These 13 crystals that contain magnesium are listed with their band gap and volume per atom, which we calculated with PBEsol in VASP 6.6.1. The mean atomic mass column comes from the formula alone, not from the calculations.

```
crystal          structure  mean atomic mass (u)  band gap (eV)  volume per atom (Å³)
Mg4HfSnO8             P2/m                 37.32           3.51                11.181
Mg2CrSO8              Amm2                 21.72           2.54                11.581
Mg2CdFeO4           P4/mmm                 35.11           0.00                11.626
MgSc2SnO6             Imm2                 32.89           1.54                11.893
Mg2CuCl2O2          I4/mmm                 30.72           0.00                14.697
MgAl                  Pmma                 25.64           0.00                18.884
Mg3ZnSe4             Pm-3m                 56.77           0.00                19.775
Mg3Zn3Cd2S8           Cmm2                 46.90           2.12                21.754
Mg8Se3S5              P3m1                 36.98           2.59                23.829
Mg5Cd2Hg3TeSeS8         Pm                 70.56           0.31                25.065
Mg4HgSe4S              R3m                 64.58           0.79                25.966
MgCd5Se6              P3m1                 88.35           0.73                27.907
MgAg2SnTe4           I-42m                108.64           0.00                32.700
```

As the mean atomic mass goes up, the volume per atom mostly goes up with it. The trend fails for Mg4HfSnO8 and MgAl. Mg4HfSnO8 leads in mean atomic mass, 37.32 u to 25.64 u, and yet its volume per atom of 11.181 Å³ is smaller than the 18.884 Å³ of MgAl. Compare Mg4HfSnO8 and Mg8Se3S5: the mean atomic mass is almost equal (37.32 u against 36.98 u), the volume per atom is not (11.181 Å³ against 23.829 Å³).